For this table we took 8 films that contain lithium and ran PBE calculations in CP2K to get their band gap, electron affinity and ionisation energy. We did not relax the structures in these runs. That had been done beforehand with r2SCAN.

```
crystal          crystal structure    film  band gap (eV)  electron affinity (eV)  ionisation energy (eV)
LiF(110)                 rock salt  12.9 Å          6.178                     1.0                   7.137
Li2TiF6(001)              P4_2/mnm   4.5 Å          4.693                     3.7                   8.401
Li2SiO3(110)                Cmc2_1   9.2 Å          4.466                     2.5                   6.928
Li3Al2GaO6(010)               C2/m   8.5 Å          3.443                     2.6                   6.086
CsLiS(11-20)              P6_3/mmc   8.5 Å          2.071                     1.5                   3.564
LiMgAs(110)           half-Heusler   4.4 Å          1.667                     3.0                   4.665
Li2VO2F(110)                  C2/m   7.9 Å          0.501                     2.7                   3.250
LiNbO2(11-20)             P6_3/mmc   7.2 Å          0.415                     2.6                   3.036
```

For band gap, the range ran from 0.415 eV for LiNbO2(11-20) up to 6.178 eV for LiF(110). When we lined up band gap against ionisation energy, the crystals with a larger band gap mostly had a higher ionisation energy too, though not in every case. Take LiF(110) and Li2TiF6(001). LiF(110) had a larger band gap (6.178 eV vs. 4.693 eV) but a lower ionisation energy (7.137 eV vs. 8.401 eV), which went against the trend.